The density of states near the Fermi level and mean nearest-neighbour distance of films that contain oxygen

Calculations with RPBE, carried out in SIESTA, give the density of states near the Fermi level and mean nearest-neighbour distance of the 6 films that contain oxygen listed below.

```
crystal      crystal structure    film  DOS within 0.2 eV of the Fermi level (states/eV per atom)  mean nearest-neighbour distance (Å)
HfWO4(010)                Cmmm  10.5 Å                                                       0.72                                2.011
PtOsO4(010)               Cmmm   6.4 Å                                                       0.53                                1.999
Ti2O3(0001)               R-3c   6.9 Å                                                       1.31                                1.943
CuO(101)              P4_2/mmc  10.3 Å                                                       0.63                                1.928
VMnO4(100)                Cmmm   9.4 Å                                                       0.22                                1.862
VO2(001)              P4_2/mnm   7.1 Å                                                       0.44                                1.843
```

At one end of the range lies HfWO4(010), with a mean nearest-neighbour distance of 2.011 Å. At the other lies VO2(001), with 1.843 Å. Where the density of states near the Fermi level is higher, the mean nearest-neighbour distance is mostly larger too. Ti2O3(0001) and HfWO4(010) run against this tendency: the density of states near the Fermi level of Ti2O3(0001) is higher (1.31 states/eV per atom against 0.72 states/eV per atom), yet its mean nearest-neighbour distance is smaller (1.943 Å against 2.011 Å).